### Calculated elastic constant C12, Poisson's ratio and band gap of crystals that contain magnesium

This report covers 13 crystals that contain magnesium. Their elastic constant C12, Poisson's ratio and band gap were obtained from PBEsol calculations carried out in the unnamed plane-wave code and are given in the following table.

```json
[
  {"crystal": "MgV2O4", "structure": "spinel", "C12 (GPa)": 154.21, "Poisson's ratio": 0.3691, "band gap (eV)": 0.00},
  {"crystal": "MgZnCd2S4", "structure": "P3m1", "C12 (GPa)": 50.82, "Poisson's ratio": 0.3583, "band gap (eV)": 1.46},
  {"crystal": "Mg2CdHgTe4", "structure": "P3m1", "C12 (GPa)": 32.72, "Poisson's ratio": 0.3558, "band gap (eV)": 0.57},
  {"crystal": "Mg2ZnCdSe4", "structure": "I-42m", "C12 (GPa)": 46.16, "Poisson's ratio": 0.3497, "band gap (eV)": 1.59},
  {"crystal": "MgZnCd2Te4", "structure": "I-4", "C12 (GPa)": 35.55, "Poisson's ratio": 0.3381, "band gap (eV)": 1.17},
  {"crystal": "MgNi2Sn", "structure": "Heusler", "C12 (GPa)": 112.90, "Poisson's ratio": 0.3191, "band gap (eV)": 0.00},
  {"crystal": "MgHfO3", "structure": "R-3", "C12 (GPa)": 135.46, "Poisson's ratio": 0.2862, "band gap (eV)": 5.01},
  {"crystal": "MgNiO3", "structure": "R-3", "C12 (GPa)": 136.46, "Poisson's ratio": 0.2837, "band gap (eV)": 1.10},
  {"crystal": "Mg2GeO4", "structure": "I-42d", "C12 (GPa)": 67.80, "Poisson's ratio": 0.2821, "band gap (eV)": 3.26},
  {"crystal": "MgGa2Se4", "structure": "I-4", "C12 (GPa)": 22.06, "Poisson's ratio": 0.2723, "band gap (eV)": 1.87},
  {"crystal": "MgSiO3", "structure": "R-3", "C12 (GPa)": 145.87, "Poisson's ratio": 0.2422, "band gap (eV)": 6.02},
  {"crystal": "Mg2AsH", "structure": "P4/mmm", "C12 (GPa)": 44.95, "Poisson's ratio": 0.2294, "band gap (eV)": 0.00},
  {"crystal": "Mg8TeSe4S3", "structure": "R-3m", "C12 (GPa)": 36.27, "Poisson's ratio": 0.2241, "band gap (eV)": 1.36}
]
```

The highest elastic constant C12 in the table belongs to MgV2O4 (154.21 GPa), the lowest to MgGa2Se4 (22.06 GPa). Within this set of crystals, the elastic constant C12 gives no reliable indication of the Poisson's ratio. Taking separately the 5 crystals that contain oxygen, one obtains a mean elastic constant C12 of 127.96 GPa. The other crystals give a mean of 47.68 GPa. With PBEsol, calculated band gaps usually fall below the measured values.